I calculated the basal-plane product of resistivity and mean free path, elastic constant C11 and elastic constant C13 of 17 crystals of space group I-4m2 with PBEsol. The program used was VASP. The results are collected in the table.

\begin{tabular}{lrrr}
\hline
crystal & basal-plane product of resistivity and mean free path (×10⁻¹⁶ Ω m²) & C11 (GPa) & C13 (GPa) \\
\hline
AlCuAg2 & 8.2 & 134.2 & 106.64 \\
InAu2Pd & 9.7 & 176.8 & 145.59 \\
InAgAu2 & 10.0 & 151.1 & 111.19 \\
InNiAu2 & 10.6 & 174.1 & 140.07 \\
AlCuAu2 & 10.7 & 184.5 & 127.38 \\
CuAg2Sn & 11.1 & 126.9 & 99.62 \\
TiAl2Ag & 11.9 & 169.5 & 81.84 \\
SrCuPdGe2 & 12.5 & 149.9 & 66.83 \\
AlCuPt2 & 15.1 & 248.8 & 182.24 \\
TiPtRuSi2 & 15.3 & 300.9 & 133.14 \\
HfNiRuSi2 & 15.9 & 296.9 & 143.74 \\
ZrPtRuSi2 & 16.2 & 333.5 & 134.96 \\
HfPtRuSi2 & 16.3 & 328.5 & 142.23 \\
SrZnCuGe2 & 17.1 & 141.4 & 47.10 \\
BaMgGa3 & 18.5 & 78.1 & 32.38 \\
BaMgAl3 & 19.0 & 82.6 & 32.67 \\
TiAl2Ir & 25.1 & 240.7 & 142.92 \\
\hline
\end{tabular}

The elastic constant C13 does not show a clear connection to the basal-plane product of resistivity and mean free path here. Compare HfNiRuSi2 and TiAl2Ir. Their elastic constant C13 is almost the same, 143.74 GPa and 142.92 GPa. Their basal-plane product of resistivity and mean free path is not, with 15.9 ×10⁻¹⁶ Ω m² for HfNiRuSi2 and 25.1 ×10⁻¹⁶ Ω m² for TiAl2Ir. The basal-plane product of resistivity and mean free path ranges from 8.2 ×10⁻¹⁶ Ω m² for AlCuAg2 to 25.1 ×10⁻¹⁶ Ω m² for TiAl2Ir.